### Computed outward shift of the neighbours and defect formation energy for hafnium vacancies in crystals that contain oxygen

For 12 hafnium vacancies in crystals that contain oxygen, the outward shift of the neighbours and defect formation energy were calculated with MACE-MPA-0 in MACE and are given below.

```
crystal     crystal structure                                      defect  mean outward shift of neighbours (Å)  defect formation energy (eV)
HfO2                   Pca2_1                Hf vacancy, cell of 23 atoms                                  0.24                           4.8
ZrHf2TiO8                  Pm  Hf vacancy (site 2 of 2), cell of 23 atoms                                  0.14                          13.3
Zr2HfSiO8                Cmmm                Hf vacancy, cell of 47 atoms                                  0.15                          14.2
MgHfO3                    R3c                Hf vacancy, cell of 39 atoms                                  0.26                          15.8
ZrHfO4                  P-4m2                Hf vacancy, cell of 23 atoms                                  0.40                          15.9
ZrHf3O8                 I-42m  Hf vacancy (site 1 of 2), cell of 23 atoms                                  0.29                          15.9
Hf2SiSnO8                Imm2  Hf vacancy (site 2 of 2), cell of 23 atoms                                  0.09                          15.9
Hf2GeSnO8                Cmm2  Hf vacancy (site 2 of 2), cell of 23 atoms                                  0.11                          16.0
HfTiO4               P2_12_12                Hf vacancy, cell of 23 atoms                                  0.09                          16.1
Ba3ZrHf2O9             P4/mmm                Hf vacancy, cell of 29 atoms                                  0.08                          16.1
Ba2SrHf3O9               Cmmm  Hf vacancy (site 1 of 2), cell of 29 atoms                                  0.09                          16.7
Hf3GeO8                 P-4m2  Hf vacancy (site 1 of 2), cell of 23 atoms                                  0.05                          17.1
```

The defect formation energy ranges from 4.8 eV for the Hf vacancy in HfO2 to 17.1 eV for the Hf vacancy in Hf3GeO8. Where the outward shift of the neighbours is larger, the defect formation energy is usually lower. The trend does not hold for the Hf vacancy in ZrHfO4 compared with the Hf vacancy in ZrHf2TiO8. With an outward shift of the neighbours of 0.40 Å against 0.14 Å, the Hf vacancy in ZrHfO4 still has the higher defect formation energy, 15.9 eV against 13.3 eV. Charge state: neutral. Reservoir for exchanged atoms: the pure elements.